Minimum direct gaps of crystals of four elements

This file covers 13 crystals of four elements. Their minimum direct gaps are results of calculations with B3PW91 in PySCF, not measured values. The geometries used here were obtained from an earlier relaxation with PBEsol. Mean atomic masses are included for reference. They follow from the formula of each crystal.

```
crystal	mean atomic mass (u)	minimum direct gap (eV)
AlGaIn2As4 (P3m1)	78	0.94
RbTiCuN2 (P-4m2)	45	2.65
GaB3SbAs3 (Pmm2)	56	1.51
CsRbIBr (P4/mmm)	106	5.45
AlInAsP (Cc)	62	2.47
Cu3TeS3Cl (R3m)	56	1.95
GaInCu2O4 (P-3m1)	47	3.00
Al3GaSbAs3 (Pmm2)	62	2.04
AlGa3As3P (Pm)	61	2.08
ZnCdTeSe (P3m1)	96	0.96
AlGaIn2N4 (P3m1)	48	1.85
GaBSbP (P3m1)	58	2.04
CsTiCuN2 (P-4m2)	54	2.36
```

The mean atomic mass does not follow the minimum direct gap in any evident way within this set. Within the table, the minimum direct gap is largest for CsRbIBr, at 5.45 eV, and smallest for AlGaIn2As4, at 0.94 eV.